The table lists the surface energy and density of states near the Fermi level of 11 films that contain titanium. All values were calculated with PBE in GPAW.

```
crystal	crystal structure	film	surface energy (J/m²)	DOS within 0.2 eV of the Fermi level (states/eV per atom)
TiW(010)	Cmmm	9.1 Å	2.4	1.49
TiNiWMo(110)	F-43m	6.6 Å	2.3	1.18
Ti2AlGa(110)	P4/mmm	8.0 Å	1.6	1.11
HfTiN(010)	Cmmm	3.8 Å	2.5	1.03
TiCu(100)	P4/nmm	10.9 Å	2.0	0.87
Ti2ZnPt(110)	P4mm	9.1 Å	1.5	0.82
TiVW2N2(100)	Imm2	6.3 Å	1.9	0.75
TiNiSi(001)	P4/nmm	18.6 Å	1.8	0.54
ZrTi2N3(010)	Immm	8.8 Å	1.3	0.50
TiSnAs2Te2(100)	Imm2	7.3 Å	0.2	0.36
TiSi2(001)	Cmcm	8.9 Å	1.6	0.36
```

Of the crystals listed, HfTiN(010) has the highest surface energy, at 2.5 J/m². The lowest surface energy belongs to TiSnAs2Te2(100), at 0.2 J/m². The data show a tendency for the surface energy and the density of states near the Fermi level to move together. A crystal with a higher surface energy mostly has a higher density of states near the Fermi level. A counterexample is found in TiVW2N2(100) and Ti2AlGa(110). With 1.9 J/m² against 1.6 J/m², TiVW2N2(100) has the higher surface energy. With 0.75 states/eV per atom against 1.11 states/eV per atom, its density of states near the Fermi level is still lower than that of Ti2AlGa(110). Another exception involves HfTiN(010) and TiNiWMo(110). Here HfTiN(010) has a higher surface energy, 2.5 J/m² versus 2.3 J/m². Its density of states near the Fermi level of 1.03 states/eV per atom is still lower than the 1.18 states/eV per atom of TiNiWMo(110). Averaged over the 3 crystals that contain tungsten, the surface energy is 2.2 J/m². For the rest of the table the mean is 1.6 J/m².